The data set covers 9 crystals that contain sulfur. For each of them the effective electron mass, minimum direct gap and effective hole mass were calculated in SIESTA with optB88-vdW, and the results are listed in the table. The calculations start from crystal structures that had previously been relaxed with r2SCAN+D3(BJ).

```
crystal           electron mass (mₑ)  minimum direct gap (eV)  hole mass (mₑ)
In3Se2S (Cm)                     0.1                     0.51            0.18
GaIn3Se3S (P3m1)                 0.1                     0.51            0.18
GaInS2 (P6_3mc)                  0.2                     1.03            0.34
HfSnSe2S2 (P3m1)                 0.4                     1.33            0.32
ZrSnSe2S2 (P3m1)                 0.4                     1.28            0.32
PtSn2S6 (C2/m)                   0.4                     1.51            0.64
HfSeS (C2/m)                     0.6                     0.85            0.30
HfSeS (P2_1/m)                   0.7                     0.94            0.29
HC5SIO (P2_1/c)                  2.9                     1.02            1.48
```

Splitting the table into the 3 crystals that contain tin and all others gives mean minimum direct gaps of 1.37 eV and 0.81 eV, respectively. As a rule, though not without exceptions, the crystals whose effective hole mass is larger are also those whose minimum direct gap is larger. An example that runs the other way is HC5SIO, whose effective hole mass of 1.48 mₑ is larger than the 0.32 mₑ of HfSnSe2S2, while its minimum direct gap, 1.02 eV, is smaller than the 1.33 eV found for HfSnSe2S2.